Here I collect 9 crystals that contain tantalum together with their maximum zone-centre phonon frequency without LO shift, transverse speed of sound and elastic constant C12. All values come from my own r2SCAN calculations in the unnamed code.

```
crystal,"max. phonon at Γ, no LO shift (cm⁻¹)",transverse speed of sound (km/s),C12 (GPa)
Li2TaNbO6 (R3),903,3.6,59
K2TaSbO6 (Fm-3m),887,4.6,79
TaNbC2 (P-4m2),721,3.1,161
TiTaW2 (P4mm),276,2.1,172
Ta2Mo3 (R-3m),244,2.8,173
TaAlCoRu (P4mm),378,3.0,188
TaCo2Rh (P4/mmm),265,3.4,213
TaPt3 (Cu3Au type),159,1.9,230
TaMoN (R3m),622,2.1,264
```

I find the highest maximum zone-centre phonon frequency without LO shift for Li2TaNbO6, at 903 cm⁻¹, and the lowest for TaPt3, at 159 cm⁻¹. As a rough rule, the higher the transverse speed of sound, the higher the maximum zone-centre phonon frequency without LO shift, with some exceptions. Not every pair fits. For TaCo2Rh and TaMoN the transverse speed of sound is 3.4 km/s and 2.1 km/s, the maximum zone-centre phonon frequency without LO shift 265 cm⁻¹ and 622 cm⁻¹, so TaCo2Rh has the lower maximum zone-centre phonon frequency without LO shift in spite of its higher transverse speed of sound.